### The effective hole mass and effective electron mass of crystals that contain oxygen

The effective hole mass and effective electron mass of 12 crystals that contain oxygen were computed with PBE. CP2K 2026.2 was used for all runs, and the table shows the results. These calculations start from structures relaxed with a different method, r2SCAN.

| crystal | structure | hole mass (mₑ) | electron mass (mₑ) |
|---|---|---|---|
| NbSi2BiO8 | I-4m2 | 0.56 | 1.35 |
| Mg2SiGeO6 | R3 | 2.15 | 0.40 |
| SrZrAl2O6 | I-42m | 1.00 | 1.20 |
| LaAl2Bi5O12 | Cm | 2.14 | 0.60 |
| ZrTi3O8 | Immm | 2.30 | 0.98 |
| Ba2ZrTiO6 | Fm-3m | 1.14 | 0.58 |
| NbVO5 | Cm | 2.19 | 1.40 |
| Zn2SiSnO6 | R3 | 2.16 | 0.26 |
| LaLuAl2O6 | I-42m | 1.07 | 0.64 |
| Ba3SrTaNbO9 | P3m1 | 1.68 | 0.87 |
| BaZr2PbO6 | Cmcm | 0.73 | 0.63 |
| NaSn2BiO6 | P4mm | 1.95 | 0.27 |

Across these crystals, the effective electron mass says little about the effective hole mass. At the top of the range in effective hole mass is ZrTi3O8, with 2.30 mₑ. At the bottom is NbSi2BiO8, with 0.56 mₑ.